The table below lists 6 sheets that contain antimony with their effective electron mass and electron affinity. All values were calculated with LDA in VASP 6.6.1. Before running these calculations, we relaxed all structures with PBEsol.

| crystal | electron mass (mₑ) | electron affinity (eV) |
|---|---|---|
| NaSbBr4 | 0.44 | 4.97 |
| AgSbBr4 | 0.40 | 4.84 |
| LiSbBr4 | 0.36 | 4.83 |
| SbCl3 | 0.66 | 4.57 |
| CuSbBr4 | 0.33 | 4.53 |
| Sb2S3 | 0.20 | 4.48 |

- The effective electron mass ranges from 0.20 mₑ for Sb2S3 up to 0.66 mₑ for SbCl3.
- Crystals with a larger effective electron mass tend to have a larger electron affinity as well, though not in every case.
- An example that breaks the pattern: SbCl3 (effective electron mass 0.66 mₑ, electron affinity 4.57 eV) and AgSbBr4 (effective electron mass 0.40 mₑ, electron affinity 4.84 eV). Although the effective electron mass of SbCl3 is larger, its electron affinity is smaller.